### Table of formation energy, mean nearest-neighbour distance and elastic constant C13 for crystals of space group P-6m2

Here are the formation energy, mean nearest-neighbour distance and elastic constant C13 of 9 crystals of space group P-6m2, as obtained from MACE-MPA-0 calculations with MACE 0.3.16.

```
crystal    formation energy (eV/atom)  mean nearest-neighbour distance (Å)  C13 (GPa)
Co3Pd                          0.0754                               2.4869        104
TiCo4W                        -0.1464                               2.4626        132
NdFeAuSi3                     -0.3015                               2.5563         81
Zr4GaIn                       -0.3337                               2.8992         55
NdCoAuSi3                     -0.3759                               2.5593         84
Tl3ICl2                       -0.9905                               3.3422         14
MgIn2SiO6                     -2.0645                               1.9290        102
Y2CuAgO4                      -2.4563                               2.0453         73
BaCaO2                        -2.6690                               2.5736         35
```

There is a tendency for the mean nearest-neighbour distance to be smaller where the elastic constant C13 is higher. Compare Co3Pd with Y2CuAgO4: at 104 GPa against 73 GPa, the elastic constant C13 of Co3Pd is higher, while its mean nearest-neighbour distance of 2.4869 Å is larger than the 2.0453 Å of Y2CuAgO4.